Computed mean nearest-neighbour distance and effective electron mass across crystals that contain gold

Using the unnamed code with r2SCAN, we computed the mean nearest-neighbour distance and effective electron mass for a set of 14 crystals that contain gold, listed in the table that follows. Unlike the other columns, the mean atomic mass is taken straight from the formula.

| crystal | mean nearest-neighbour distance (Å) | electron mass (mₑ) | mean atomic mass (u) |
|---|---|---|---|
| Au3N (ReO3 type) | 2.14 | 0.33 | 151.2 |
| TlAu7O4 (C2/m) | 2.08 | 0.40 | 137.3 |
| La3Au3As4 (I-43d) | 2.82 | 0.20 | 130.7 |
| Au2BrCl (I4_1md) | 2.34 | 0.38 | 127.3 |
| LiAu7O4 (C2/m) | 1.99 | 1.50 | 120.8 |
| AlAuTe2 (I-42d) | 2.67 | 0.07 | 119.8 |
| AgAuO (Cmme) | 2.05 | 0.49 | 106.9 |
| ZnAu2SiSe2S2 (C2) | 2.29 | 0.23 | 88.7 |
| BeAu2SnS4 (I-4) | 2.26 | 0.09 | 81.2 |
| AlAuS2 (P6_3/mmc) | 2.33 | 0.31 | 72.0 |
| AgAuRe2O8 (I-4) | 1.86 | 0.91 | 67.1 |
| NaAuRe2O8 (I-4) | 1.86 | 0.83 | 60.0 |
| LiAuRe2O8 (I-4) | 1.85 | 0.85 | 58.7 |
| Al2CuAuS4 (I-4) | 2.30 | 0.22 | 55.3 |

There is a general tendency for a larger effective electron mass to come with a smaller mean nearest-neighbour distance, with some exceptions. Compare Au2BrCl with BeAu2SnS4: the effective electron mass is larger for Au2BrCl (0.38 mₑ against 0.09 mₑ), while the mean nearest-neighbour distance is larger (2.34 Å against 2.26 Å). At the top of the range, the effective electron mass of LiAu7O4 is largest, at 1.50 mₑ. At the bottom sits AlAuTe2, with 0.07 mₑ. The 6 crystals that contain oxygen have a mean effective electron mass of 0.83 mₑ, compared with 0.23 mₑ for the rest.